Using MACE with MACE-MPA-0, we calculated the density, elastic constant C13 and Poisson's ratio of 7 crystals that contain ruthenium. The table summarises these values.

| crystal | density (g/cm³) | C13 (GPa) | Poisson's ratio |
|---|---|---|---|
| NiRu5 (P-6m2) | 11.6 | 169.1 | 0.2607 |
| Co3NiRu3 (R3m) | 10.2 | 113.8 | 0.2614 |
| NiRu2 (P-62m) | 11.1 | 173.2 | 0.3006 |
| Ni3RuSi3Ge (R3) | 7.4 | 143.7 | 0.3356 |
| Sr2LaRuO6 (R-3) | 5.6 | 74.0 | 0.3611 |
| LaScRu2O6 (R3) | 6.5 | 136.8 | 0.3952 |
| CoNiRuSi6 (P3m1) | 5.2 | 142.1 | 0.4060 |

Crystals with a higher Poisson's ratio mostly have a lower density, although this is a tendency rather than a strict rule. Not every pair follows this. Although NiRu2 has a higher Poisson's ratio than Co3NiRu3 (0.3006 against 0.2614), its density is higher (11.1 g/cm³ against 10.2 g/cm³).